### Band gap and ionisation energy across a set of films that contain sulfur

VASP 6.6.1 was used with TPSS to calculate band gap and ionisation energy. The calculations cover 9 films that contain sulfur. The table below gives the results. Before these calculations, the structures had been relaxed with PBEsol.

| crystal | crystal structure | film | band gap (eV) | ionisation energy (eV) |
|---|---|---|---|---|
| Ge2TeS(010) | Cm | 11.9 Å | 0.75 | 4.8 |
| Pb2SeS(110) | P4/mmm | 9.0 Å | 0.71 | 4.3 |
| Zn2SeS(11-20) | R3m | 3.9 Å | 2.89 | 5.9 |
| BeCdSeS(11-20) | R3m | 3.9 Å | 3.05 | 6.3 |
| MgZn3SeS3(010) | Cm | 7.8 Å | 2.92 | 6.2 |
| CdHg2S3(11-20) | P3m1 | 8.3 Å | 1.15 | 5.7 |
| BiS2(001) | C2/m | 22.0 Å | 1.18 | 4.9 |
| In2TeS(110) | Pmn2_1 | 7.8 Å | 0.87 | 5.4 |
| Pb3SeS2(10-10) | P-3m1 | 3.7 Å | 0.86 | 4.3 |

Sorting by ionisation energy gives a rough picture of the band gap. Crystals with a higher ionisation energy mostly also have a larger band gap. Ge2TeS(010) and Pb3SeS2(10-10) are an example of an exception. Although the ionisation energy of Ge2TeS(010) is higher, at 4.8 eV against 4.3 eV, its band gap is smaller, at 0.75 eV against 0.86 eV.